This table holds the calculated minimum optical phonon frequency and Fermi velocity of 16 crystals of two elements. The calculations were done in VASP at the PBEsol level.

```
crystal               min. optical phonon at Γ (cm⁻¹)  mean Fermi velocity (×10⁵ m/s)
CsS2 (I4/mmm)                                  100.62                            2.24
CoAg2 (I4/mmm)                                  99.67                            2.93
MnFe3 (Cmmm)                                   106.55                            3.06
VTe2 (CdI2 type)                               107.94                            3.16
TiRu (P4/nmm)                                   95.46                            3.28
Nb3Si (Cu3Au type)                             206.21                            3.33
CoMo (Pmma)                                     95.27                            3.89
PtRu (R-3m)                                    122.92                            4.42
RbI3 (I4/mmm)                                  -40.59                            4.82
TiMo3 (Immm)                                   190.54                            5.15
LaHg2 (P6/mmm)                                  46.56                            5.57
NbC (P6_3/mmc)                                 241.35                            5.88
AlAu (Fd-3m)                                    67.39                            7.98
Mg2Pd (antifluorite)                           195.92                           10.10
MgCd (Fd-3m)                                    92.89                           12.26
ZnCd (WC type)                                  61.84                           12.70
```

The highest minimum optical phonon frequency in the table belongs to NbC, with 241.35 cm⁻¹, and the lowest to RbI3, with -40.59 cm⁻¹. The minimum optical phonon frequency does not follow the Fermi velocity in any clear way in this set. Some of the phonon frequencies in the table may be negative. These are imaginary frequencies written with a minus sign, and they show that the structure is not stable as given.